The density, net spin moment per atom and density of states near the Fermi level of crystals of three elements

The table below lists the density, net spin moment per atom and density of states near the Fermi level of 6 crystals of three elements, as calculated with PBEsol in the unnamed code.

\begin{tabular}{lrrr}
\hline
crystal & density (g/cm³) & net moment per atom (μB) & DOS within 0.2 eV of the Fermi level (states/eV per atom) \\
\hline
CoNi2Ru (C2/m) & 10.3 & 0.6 & 1.6 \\
MnFe2Co (P4/mmm) & 8.7 & 1.8 & 1.1 \\
Fe2CoNi2 (I4mm) & 8.8 & 1.6 & 1.0 \\
FeCuSe2 (R-3m) & 7.3 & 0.7 & 0.7 \\
MnCrAs2 (Pnnm) & 7.1 & 1.2 & 0.6 \\
TiCr3S6 (R3) & 4.2 & 0.2 & 0.4 \\
\hline
\end{tabular}

On the whole, where the density was higher, the density of states near the Fermi level was higher too. One exception was Fe2CoNi2, whose density of 8.8 g/cm³ was higher than the 8.7 g/cm³ of MnFe2Co, while its density of states near the Fermi level, 1.0 states/eV per atom, was lower than that of MnFe2Co, 1.1 states/eV per atom.